Band gap and volume per atom across crystals of four elements

The table below lists band gap and volume per atom for 11 crystals of four elements. These are calculated values, obtained with r2SCAN using VASP. The mean atomic mass column comes from the chemical formula alone, not from the calculations.

| crystal | structure | band gap (eV) | volume per atom (Å³) | mean atomic mass (u) |
|---|---|---|---|---|
| Ga5InAs5P | Cm | 0.9 | 23.2 | 72.42 |
| CoNi2PtSi4 | Pm | 0.0 | 12.6 | 60.47 |
| InAg3Au3Sn | P3m1 | 0.0 | 18.7 | 143.51 |
| TiPdSiGe | Pmn2_1 | 0.0 | 15.2 | 63.75 |
| Al4Ag3AuO8 | Imm2 | 1.2 | 11.0 | 47.28 |
| TiCoCu2Se4 | I-42m | 0.2 | 21.6 | 68.72 |
| MgZnHgTe3 | Imm2 | 1.1 | 32.5 | 112.18 |
| Zn2AlCuTe4 | I-42m | 1.6 | 28.0 | 91.46 |
| CdPbAsP | P-4 | 0.0 | 28.5 | 106.38 |
| AlGa6As5P2 | R3m | 1.2 | 22.0 | 62.99 |
| Hf2Ti3NbC6 | C2/m | 0.0 | 11.1 | 55.46 |

On the whole, the volume per atom rises along with the mean atomic mass: where the mean atomic mass is higher, the volume per atom is usually larger too. The trend does not hold everywhere. InAg3Au3Sn has a higher mean atomic mass than Ga5InAs5P (143.51 u vs. 72.42 u), and still its volume per atom (18.7 Å³) is smaller than that of Ga5InAs5P (23.2 Å³). The largest volume per atom in the table belongs to MgZnHgTe3 (32.5 Å³), and the smallest to Al4Ag3AuO8 (11.0 Å³).